**Crystals that contain silver, calculated mean nearest-neighbour distance, formation energy and density of states near the Fermi level**

The table lists mean nearest-neighbour distance, formation energy and density of states near the Fermi level for 11 crystals that contain silver, calculated with PBEsol in the unnamed code. Mean atomic mass comes from the formula, not from the calculations.

| crystal | structure | mean atomic mass (u) | mean nearest-neighbour distance (Å) | formation energy (eV/atom) | DOS within 0.2 eV of the Fermi level (states/eV per atom) |
|---|---|---|---|---|---|
| Cu2AgRu | P4/mmm | 84.01 | 2.60 | 0.326 | 0.6 |
| CoCuAg | P3m1 | 76.78 | 2.53 | 0.296 | 0.9 |
| Ag3Rh | P-6m2 | 106.63 | 2.78 | 0.143 | 0.7 |
| CuAg | Pmmn | 85.71 | 2.64 | 0.125 | 0.3 |
| CuAg3 | I4/mmm | 96.79 | 2.79 | 0.076 | 0.3 |
| CoAgSn2 | Pmn2_1 | 101.06 | 2.59 | 0.063 | 0.4 |
| In2Ag2SnSb | P-4m2 | 114.31 | 2.87 | 0.001 | 0.4 |
| Ni4CuAgSb2 | Pm | 81.21 | 2.55 | −0.028 | 0.6 |
| Al3Ni2Ag3 | P4mm | 65.24 | 2.57 | −0.107 | 0.4 |
| Ag3AuPd3Sb | Pmmm | 120.20 | 2.79 | −0.197 | 0.3 |
| TaAgS3 | Cmcm | 77.00 | 2.47 | −0.756 | 0.1 |

Crystals with a larger mean nearest-neighbour distance mostly have a higher mean atomic mass as well. Against this tendency, the mean nearest-neighbour distance of CuAg exceeds that of CoAgSn2 (2.64 Å against 2.59 Å), while its mean atomic mass is lower: 85.71 u against 101.06 u. The tendency also fails for Al3Ni2Ag3 and TaAgS3. Although the mean nearest-neighbour distance of Al3Ni2Ag3 is larger (2.57 Å against 2.47 Å), its mean atomic mass is lower (65.24 u against 77.00 u).